**Table of electron affinity, ionisation energy and band gap for films with (100) faces**

For 12 films with (100) faces, electron affinity, ionisation energy and band gap were calculated with HSE03 in VASP and are tabulated below. These calculations use structures relaxed with PBEsol.

```
crystal          crystal structure                              film  electron affinity (eV)  ionisation energy (eV)  band gap (eV)
LaCuSeO(100)                P4/nmm                             4.0 Å                   2.571                    4.47           1.90
Mg4CdS5(100)                 I-4m2                             4.0 Å                   3.057                    6.77           3.72
PbTe(100)                NiAs type                             4.5 Å                   3.692                    5.02           1.33
Zn5TeSe2S2(100)               Imm2                             4.0 Å                   2.965                    5.57           2.61
SiGe3(100)                   P-4m2                   5.9 Å, H-capped                   2.975                    4.95           1.98
Si3SnH(100)                      –  13 Å, H-capped, H at the surface                   3.640                    4.94           1.30
GeO2(100)                   rutile                             6.6 Å                   5.764                    9.53           3.76
ZrTiO4(100)                  I-4m2                             3.9 Å                   3.062                    8.08           5.02
MgGeN2(100)                 Pna2_1                            11.0 Å                   3.155                    5.47           2.32
HfWO4(100)                    P2_1                             9.8 Å                   4.257                    4.94           0.68
KC(100)                       Immm                            11.7 Å                   0.952                    4.55           3.59
Zn3CdHgSe5(100)               Imm2                             4.1 Å                   3.452                    5.86           2.41
```

ZrTiO4(100) shows the largest band gap here (5.02 eV), while HfWO4(100) shows the smallest (0.68 eV). Crystals whose ionisation energy is higher tend to have a larger band gap as well. This does not hold for PbTe(100) and KC(100). Although PbTe(100) has the higher ionisation energy (5.02 eV against 4.55 eV), its band gap of 1.33 eV is smaller than the 3.59 eV of KC(100).